The following table contains calculated density and lattice parameter a for 14 crystals of space group Pm-3m that contain gold. The calculations used PBE as implemented in VASP. Unlike the other columns, the mean atomic mass is obtained directly from the formula and not from the calculations.

| crystal | density (g/cm³) | a (Å) | mean atomic mass (u) |
|---|---|---|---|
| TaAu3P | 13.5 | 4.625 | 160.6 |
| AgAu3P | 11.5 | 4.736 | 146.0 |
| Be3AuSn | 6.0 | 4.562 | 68.5 |
| Au3ClO | 11.3 | 4.548 | 128.5 |
| Cu2Au3 | 11.2 | 4.734 | 143.6 |
| Au3PtSn | 11.4 | 5.087 | 180.9 |
| Au3SbS3 | 8.8 | 5.352 | 115.5 |
| Ba2Au3 | 6.7 | 5.985 | 173.1 |
| Ca3Y3Au | 3.9 | 6.311 | 83.4 |
| Zn3AuP | 6.2 | 4.845 | 84.8 |
| Na3AuBi | 4.8 | 5.470 | 95.0 |
| Ca4Au | 3.0 | 5.805 | 71.5 |
| Cu3Au4 | 12.3 | 5.090 | 139.8 |
| HfAu3Sb | 10.7 | 5.178 | 178.2 |

TaAu3P has the highest density in the table, 13.5 g/cm³. The lowest value, 3.0 g/cm³, belongs to Ca4Au. Crystals with a higher density generally have a higher mean atomic mass as well. Cu3Au4 and HfAu3Sb are one exception. Cu3Au4 has the higher density of the two, 12.3 g/cm³ compared with 10.7 g/cm³, while its mean atomic mass, 139.8 u, is lower than that of HfAu3Sb, 178.2 u. Although its atoms are heavier, HfAu3Sb is the less dense of the two because they occupy more space, with a volume per atom of 27.75 Å³ against 18.84 Å³ for Cu3Au4. Au3ClO and Au3PtSn have nearly the same density (11.3 g/cm³ and 11.4 g/cm³) but clearly different values of mean atomic mass (128.5 u and 180.9 u).